# Crystals that contain zinc, with calculated maximum zone-centre phonon frequency without LO shift and elastic constant C13

This page collects calculated values of maximum zone-centre phonon frequency without LO shift and elastic constant C13 for 12 crystals that contain zinc. All calculations were carried out in SevenNet with SevenNet-0.

| crystal | max. phonon at Γ, no LO shift (cm⁻¹) | C13 (GPa) |
|---|---|---|
| ZnNiTe2 (R3m) | 176.17 | 30 |
| ZnSe (wurtzite) | 195.50 | 36 |
| Zn4TeSe3 (P3m1) | 207.42 | 34 |
| ZnAg2PbS4 (I-42m) | 257.66 | 54 |
| MnZnS2 (R3m) | 298.77 | 45 |
| Zn2Cd2SeS3 (P3m1) | 299.17 | 40 |
| ZnSiSb2 (P3m1) | 305.88 | 40 |
| CaZn2O3 (I4/mmm) | 523.19 | 104 |
| HfZnO3 (R-3) | 634.17 | 100 |
| Zn2AlGa3O8 (R-3m) | 670.55 | 101 |
| ZnCu2SiO4 (P-3m1) | 731.63 | 114 |
| Zn3BN3 (P4/mmm) | 1788.09 | 81 |

Among the crystals listed, Zn3BN3 has the highest maximum zone-centre phonon frequency without LO shift, at 1788.09 cm⁻¹, while ZnNiTe2 has the lowest, at 176.17 cm⁻¹. A higher maximum zone-centre phonon frequency without LO shift usually goes with a higher elastic constant C13 in this table. One departure concerns Zn3BN3 and CaZn2O3. The maximum zone-centre phonon frequency without LO shift is 1788.09 cm⁻¹ for Zn3BN3 and 523.19 cm⁻¹ for CaZn2O3, while the elastic constant C13 is 81 GPa and 104 GPa respectively, so the elastic constant C13 of Zn3BN3 is lower despite the higher maximum zone-centre phonon frequency without LO shift.